This table collects calculated values of Drude plasma energy and lattice parameter a for 7 crystals of space group R-3m. The calculations used r2SCAN as implemented in VASP 6.6.1.

```
crystal  Drude plasma energy (eV)   a (Å)
PtIr                          8.5  2.7636
Ca2N                          2.8  3.6013
Li                            6.8  3.0799
Y2Si                          2.7  4.1232
Ba2N                          2.1  4.0107
Y2B                           2.7  3.8205
Y2C                           2.2  3.6203
```

The lattice parameter a mostly falls as the Drude plasma energy rises. One exception is Y2Si. Its Drude plasma energy of 2.7 eV exceeds the 2.2 eV of Y2C, but its lattice parameter a (4.1232 Å) is larger than that of Y2C (3.6203 Å).